## Computed surface energy and mean nearest-neighbour distance of films with (001) faces that contain copper

I calculated the surface energy and mean nearest-neighbour distance of 7 films with (001) faces that contain copper with PET-MAD-S 1.6 in UPET. The results are in the table.

```
crystal       crystal structure    film  surface energy (J/m²)  mean nearest-neighbour distance (Å)
Cu2As(001)               P4/nmm  11.9 Å                   0.75                                 2.50
Ga2Cu(001)               P4/mmm  17.3 Å                   1.04                                 2.54
Al4Cu(001)                 Immm   7.0 Å                   1.14                                 2.69
Al2CuAu(001)             P2_1/m  18.9 Å                   1.45                                 2.49
AlCu3(001)                 Pmmn   4.6 Å                   1.59                                 2.49
Cu(001)                     fcc   8.9 Å                   1.77                                 2.49
Cu2Ru(001)               I4/mmm  11.6 Å                   1.86                                 2.57
```

Across these crystals, the surface energy says little about the mean nearest-neighbour distance.